The table below gives the mean nearest-neighbour distance and band gap for 9 films with (100) faces that contain oxygen. All values were obtained from PBE calculations carried out in VASP.

```
crystal        crystal structure                    film  mean nearest-neighbour distance (Å)  band gap (eV)
CO2(100)                P4_12_12                   6.1 Å                                1.294            5.0
SiO2(100)                 rutile                  16.9 Å                                1.760            4.5
HgWTeO6(100)             P-42_1m                   5.3 Å                                1.852            3.0
CsNa2BO3(100)               Pmmn                   8.8 Å                                1.906            1.6
Ti2SeO3(100)                   –  9 Å, Se at the surface                                2.013            0.0
VWO4(100)                   Cmmm                   6.6 Å                                1.872            0.0
Ti2O3(100)                  Pnma                  15.8 Å                                2.013            0.0
MoO2(100)               P4_2/mnm                  11.7 Å                                1.978            0.0
TiNbO4(100)                I-4m2                   5.9 Å                                1.910            0.0
```

The band gap and the mean nearest-neighbour distance are inversely correlated: where the band gap is larger, the mean nearest-neighbour distance is usually smaller. For CsNa2BO3(100) and VWO4(100) the trend is reversed: CsNa2BO3(100) has the larger band gap of the two (1.6 eV against 0.0 eV), while its mean nearest-neighbour distance is larger (1.906 Å against 1.872 Å).